**Table of calculated mean nearest-neighbour distance and surface energy: films with (010) faces**

The mean nearest-neighbour distance and surface energy of 15 films with (010) faces are listed in the table below. All values were calculated with PET-MAD-S 1.6 in UPET.

```
crystal        crystal structure    film  mean nearest-neighbour distance (Å)  surface energy (J/m²)
IrMoO5(010)                 Amm2   7.9 Å                               1.8560                  0.680
NiGe(010)                   Pnma   3.5 Å                               2.3134                  1.294
PbF2(010)                   Pnma   7.8 Å                               2.3359                  0.335
Al4AsP3(010)                  Cm   9.8 Å                               2.3523                  0.953
Cu2GeSe3(010)                 Cc  17.6 Å                               2.3748                  0.396
TaIrSi2(010)              Pmn2_1  11.2 Å                               2.4817                  1.865
TaNbSe3(010)              P2_1/m   3.4 Å                               2.5041                  0.665
W3MoSi8(010)                Immm   7.8 Å                               2.5374                  2.140
ZrTiSiGe(010)             P2_1/m   7.4 Å                               2.5526                  1.783
YNi(010)                    Pnma   8.1 Å                               2.5560                  1.436
NaY2ScS4(010)               C2/m   5.8 Å                               2.6431                  1.092
TaWMo(010)                  Cmmm  20.3 Å                               2.7178                  3.228
TlBiCl4(010)                Cmmm  15.2 Å                               2.7810                  0.045
Pb3TeSe2(010)             P2_1/m   4.4 Å                               2.8611                  0.215
LaSeBr(010)                 Pnma   6.8 Å                               2.9196                  0.328
```

No clear relation between surface energy and mean nearest-neighbour distance is apparent in this table. The highest surface energy in the table is found for TaWMo(010) (3.228 J/m²), and the lowest surface energy for TlBiCl4(010) (0.045 J/m²). Averaged over the 3 crystals that contain molybdenum, the surface energy is 2.016 J/m². For the other crystals, the average is 0.867 J/m².